### Minimum optical phonon frequency, maximum zone-centre phonon frequency without LO shift, mean nearest-neighbour distance and formation energy across crystals that contain antimony

The table below lists the minimum optical phonon frequency, maximum zone-centre phonon frequency without LO shift, mean nearest-neighbour distance and formation energy of 8 crystals that contain antimony, calculated with MACE-MPA-0 in MACE.

| crystal | min. optical phonon at Γ (cm⁻¹) | max. phonon at Γ, no LO shift (cm⁻¹) | mean nearest-neighbour distance (Å) | formation energy (eV/atom) |
|---|---|---|---|---|
| HgSb3 (Cu3Au type) | -73.3 | 51.93 | 3.363 | 0.25 |
| BaBe2Sb2 (I4/mmm) | 43.1 | 438.83 | 2.755 | -0.32 |
| ZnCdSn2Sb4 (I-4) | 33.0 | 171.81 | 2.741 | -0.04 |
| GaSbAs2 (R3m) | 15.6 | 222.32 | 2.576 | 0.00 |
| Ru2SbP (Pmn2_1) | 84.0 | 328.43 | 2.483 | -0.33 |
| Al2SbP3 (P3m1) | 28.6 | 411.57 | 2.413 | -0.27 |
| InB4Sb4As (R3m) | 25.3 | 489.04 | 2.305 | 0.32 |
| PbSbAsO6 (P312) | 73.0 | 656.24 | 1.976 | -1.52 |

There is a broad tendency for the minimum optical phonon frequency to move opposite to the formation energy, so that a higher formation energy mostly comes with a lower minimum optical phonon frequency. Compare ZnCdSn2Sb4 with Al2SbP3. The former has the higher formation energy, -0.04 eV/atom against -0.27 eV/atom, but its minimum optical phonon frequency is higher, 33.0 cm⁻¹ against 28.6 cm⁻¹. The formation energy ranges from -1.52 eV/atom for PbSbAsO6 to 0.32 eV/atom for InB4Sb4As.

The negative frequencies in the table should be read as imaginary ones. They show that the structure, in the form considered here, is not stable.